Calculated quantities: outward shift of the neighbours, maximum shift of a host atom and defect formation energy. Set: 12 point defects in crystals that contain tellurium. Method: PBE+D3(BJ). Program: unnamed code.

| crystal | crystal structure | defect | mean outward shift of neighbours (Å) | max. shift of a host atom (Å) | defect formation energy (eV) |
|---|---|---|---|---|---|
| Sn2TeSeS2 | P3m1 | Se-on-S antisite (site 1 of 4), cell of 36 atoms | 0.038 | 0.06 | 0.21 |
| Ga3InTe2Se2 | P3m1 | Ga-on-Te antisite (next to 3 Ga), cell of 32 atoms | 0.014 | 0.08 | 2.02 |
| Mo4Te3Se4S | P3m1 | S vacancy, cell of 47 atoms | -0.012 | 0.08 | 3.72 |
| NbWTeS3 | P3m1 | W vacancy, cell of 23 atoms | 0.024 | 0.09 | 6.03 |
| VMoTeS3 | P3m1 | S-on-Mo antisite, cell of 24 atoms | 0.115 | 0.12 | 3.90 |
| Bi3Te2Se | P3m1 | Bi-on-Se antisite (3-fold site), cell of 36 atoms | 0.032 | 0.14 | 0.91 |
| Ga2In2TeSe3 | Cm | In-on-Ga antisite (next to 1 Ga and 3 Se), +1% biaxial strain in the (100) plane, cell of 32 atoms | 0.158 | 0.17 | -0.01 |
| Ti3Te2Se4 | P-3m1 | Se vacancy (site 1 of 2), cell of 35 atoms | 0.175 | 0.18 | 3.10 |
| BiSb3Te4S2 | R3m | Bi-on-Te antisite (site 3 of 4), cell of 30 atoms | -0.030 | 0.20 | 1.10 |
| ScBiTe2S | R3m | S vacancy (6-fold site), cell of 29 atoms | 0.147 | 0.20 | 4.14 |
| In2TeSe | Cm | Te vacancy (site 1 of 4), cell of 31 atoms | -0.019 | 0.94 | 1.52 |
| V2TeSeS2 | P3m1 | S vacancy (site 3 of 4), cell of 35 atoms | 0.961 | 2.44 | 1.92 |

Sorting the entries by outward shift of the neighbours does not produce any recognizable order in maximum shift of a host atom. Outward shift of the neighbours ranges from -0.030 Å for the Bi-on-Te antisite in BiSb3Te4S2 to 0.961 Å for the S vacancy in V2TeSeS2.